Calculations with PBEsol in Quantum ESPRESSO supply the minimum direct gaps of 8 crystals of space group P3m1, which the following table sets side by side. All calculations start from crystal structures that PBE has already relaxed. We take the mean atomic mass straight from each formula rather than from the calculations.

```
crystal    mean atomic mass (u)  minimum direct gap (eV)
Zn5CdO6                      45                     0.15
Ga2InN3                      49                     0.33
Si2PbC3                      50                     1.10
YGa2N3                       45                     1.28
Sc2AlInN4                    36                     1.62
ScGaBN3                      28                     2.33
Si2SnC3                      35                     2.40
Si2GeC3                      27                     2.99
```

The table shows an opposing tendency: a larger minimum direct gap usually goes with a lower mean atomic mass. Compare Si2PbC3 with Zn5CdO6. The minimum direct gap is larger for Si2PbC3, 1.10 eV against 0.15 eV, and still the mean atomic mass of Si2PbC3 is higher: 50 u against 45 u. Si2GeC3 has the largest minimum direct gap in the table, 2.99 eV, while Zn5CdO6 has the smallest, 0.15 eV.